### Results for crystals that contain sulfur: density of states near the Fermi level, elastic constant C11, maximum zone-centre phonon frequency without LO shift and formation energy

This entry gives the calculated density of states near the Fermi level, elastic constant C11, maximum zone-centre phonon frequency without LO shift and formation energy for 9 crystals that contain sulfur, obtained with rVV10 in the unnamed code.

<table>
<tr><th>crystal</th><th>structure</th><th>DOS within 0.2 eV of the Fermi level (states/eV per atom)</th><th>C11 (GPa)</th><th>max. phonon at Γ, no LO shift (cm⁻¹)</th><th>formation energy (eV/atom)</th></tr>
<tr><td>ReTeS</td><td>R3m</td><td>0.87</td><td>102.0</td><td>353</td><td>−0.01</td></tr>
<tr><td>V2TeSe2S</td><td>P3m1</td><td>0.61</td><td>91.8</td><td>327</td><td>−0.62</td></tr>
<tr><td>WSnSe2S2</td><td>P3m1</td><td>0.28</td><td>125.0</td><td>328</td><td>−0.31</td></tr>
<tr><td>NbVS4</td><td>P-6m2</td><td>0.59</td><td>164.7</td><td>391</td><td>−1.06</td></tr>
<tr><td>TaMoS4</td><td>P-6m2</td><td>0.43</td><td>192.8</td><td>426</td><td>−1.05</td></tr>
<tr><td>ReSeS</td><td>P-6m2</td><td>1.06</td><td>42.3</td><td>335</td><td>−0.18</td></tr>
<tr><td>In2Ge2S5</td><td>P-3m1</td><td>0.22</td><td>94.5</td><td>301</td><td>−0.52</td></tr>
<tr><td>NbFeS4</td><td>P-6m2</td><td>0.70</td><td>146.8</td><td>395</td><td>−0.75</td></tr>
<tr><td>CdSnS2</td><td>P4/mmm</td><td>0.18</td><td>98.1</td><td>179</td><td>−0.60</td></tr>
</table>

The table shows a tendency for the elastic constant C11 to be higher when the maximum zone-centre phonon frequency without LO shift is higher. Compared with CdSnS2, ReSeS has a higher maximum zone-centre phonon frequency without LO shift (335 cm⁻¹ against 179 cm⁻¹) and still an elastic constant C11 that is lower (42.3 GPa against 98.1 GPa). Of all entries, TaMoS4 has the highest elastic constant C11 (192.8 GPa) and ReSeS the lowest elastic constant C11 (42.3 GPa).